### Table of density of states near the Fermi level and mean nearest-neighbour distance for crystals of two elements

In this exercise we look at 9 crystals of two elements. Their density of states near the Fermi level and mean nearest-neighbour distance were calculated with PBEsol, using ABINIT 10.8.3, and are listed in the table. One column is not a calculated result: the mean atomic mass, which is fixed by the formula.

```json
[
  {"crystal": "BaCd", "structure": "CsCl type", "DOS within 0.2 eV of the Fermi level (states/eV per atom)": 0.70, "mean nearest-neighbour distance (Å)": 3.60, "mean atomic mass (u)": 124.87},
  {"crystal": "SiPb", "structure": "zinc blende", "DOS within 0.2 eV of the Fermi level (states/eV per atom)": 0.10, "mean nearest-neighbour distance (Å)": 2.68, "mean atomic mass (u)": 117.64},
  {"crystal": "SnPb7", "structure": "P3m1", "DOS within 0.2 eV of the Fermi level (states/eV per atom)": 0.29, "mean nearest-neighbour distance (Å)": 2.95, "mean atomic mass (u)": 196.14},
  {"crystal": "Nb4Al3", "structure": "P6/mmm", "DOS within 0.2 eV of the Fermi level (states/eV per atom)": 0.95, "mean nearest-neighbour distance (Å)": 2.61, "mean atomic mass (u)": 64.65},
  {"crystal": "Zr4O", "structure": "Pm-3m", "DOS within 0.2 eV of the Fermi level (states/eV per atom)": 0.75, "mean nearest-neighbour distance (Å)": 2.43, "mean atomic mass (u)": 76.18},
  {"crystal": "LuH2", "structure": "fluorite", "DOS within 0.2 eV of the Fermi level (states/eV per atom)": 0.19, "mean nearest-neighbour distance (Å)": 2.15, "mean atomic mass (u)": 59.00},
  {"crystal": "TiPt", "structure": "CsCl type", "DOS within 0.2 eV of the Fermi level (states/eV per atom)": 1.40, "mean nearest-neighbour distance (Å)": 2.72, "mean atomic mass (u)": 121.47},
  {"crystal": "MgH2", "structure": "fluorite", "DOS within 0.2 eV of the Fermi level (states/eV per atom)": 0.08, "mean nearest-neighbour distance (Å)": 2.05, "mean atomic mass (u)": 8.77},
  {"crystal": "AlPt", "structure": "P2_13", "DOS within 0.2 eV of the Fermi level (states/eV per atom)": 0.17, "mean nearest-neighbour distance (Å)": 2.60, "mean atomic mass (u)": 111.03}
]
```

Looking at the mean nearest-neighbour distance column, the largest value belongs to BaCd (3.60 Å) and the smallest to MgH2 (2.05 Å). A larger mean nearest-neighbour distance mostly goes with a higher mean atomic mass in this table. The tendency does not hold for BaCd and SnPb7: BaCd has the larger mean nearest-neighbour distance, 3.60 Å against 2.95 Å, but a lower mean atomic mass, 124.87 u against 196.14 u.